**Crystals that contain germanium: maximum zone-centre phonon frequency without LO shift and mean nearest-neighbour distance**

Calculations with MACE-MPA-0 in MACE provided the maximum zone-centre phonon frequency without LO shift and mean nearest-neighbour distance of the 9 crystals that contain germanium in the table.

```
crystal      structure  max. phonon at Γ, no LO shift (cm⁻¹)  mean nearest-neighbour distance (Å)
Pt2Ir2SiGe3         Pm                                349.00                               2.4852
Ca6SiGeO2         Imm2                                342.85                               2.5325
RbLaGe2O6       P4/mmm                                625.82                               2.0897
Ge3P4             P31c                                358.82                               2.3407
Si2GeSnS8         Pmmm                                360.01                               2.3452
Ni2Pd2SiGe       P-6m2                                295.72                               2.4626
CdGeN2            P3m1                                737.70                               1.9483
Co3PdSi3Ge          R3                                370.78                               2.3483
Zr3GeO8           C2/m                                735.87                               2.0064
```

- The maximum zone-centre phonon frequency without LO shift ranges from 295.72 cm⁻¹ for Ni2Pd2SiGe to 737.70 cm⁻¹ for CdGeN2.
- With some exceptions, the crystals with a higher maximum zone-centre phonon frequency without LO shift are those with a smaller mean nearest-neighbour distance.
- Co3PdSi3Ge and Ge3P4 do not follow this trend. Co3PdSi3Ge has the higher maximum zone-centre phonon frequency without LO shift (370.78 cm⁻¹ against 358.82 cm⁻¹), but its mean nearest-neighbour distance is larger (2.3483 Å against 2.3407 Å).